**The ionisation energy, band gap and electron affinity of films that contain oxygen**

This table collects calculated values of ionisation energy, band gap and electron affinity for 6 films that contain oxygen. The calculations used PBE+D2 as implemented in Quantum ESPRESSO. The calculations start from structures relaxed with another method, PBEsol.

```
crystal	crystal structure	film	ionisation energy (eV)	band gap (eV)	electron affinity (eV)
LiNbO3(0001)	R-3	18.9 Å	6.72	4.025	2.692
MgO(001)	rock salt	12.6 Å	5.23	3.686	1.544
ZrO2(100)	–	8 Å, O at the surface	7.30	3.631	3.665
NaLiAl2O4(010)	C2/m	7.1 Å	5.25	3.122	2.129
NaNO2(100)	Imm2	5.3 Å	5.25	2.264	2.984
Zr3Se2O4(100)	–	8 Å, Se at the surface	5.66	0.692	4.969
```

The ionisation energy ranges from 5.23 eV for MgO(001) to 7.30 eV for ZrO2(100). The electron affinity broadly follows the ionisation energy. Compare LiNbO3(0001) with NaNO2(100). The ionisation energy is 6.72 eV for LiNbO3(0001) and 5.25 eV for NaNO2(100). The electron affinity, however, is 2.692 eV for LiNbO3(0001) and 2.984 eV for NaNO2(100), so it is smaller for LiNbO3(0001). The ionisation energy hardly separates MgO(001) (5.23 eV) from NaNO2(100) (5.25 eV). The electron affinity does, with 1.544 eV against 2.984 eV.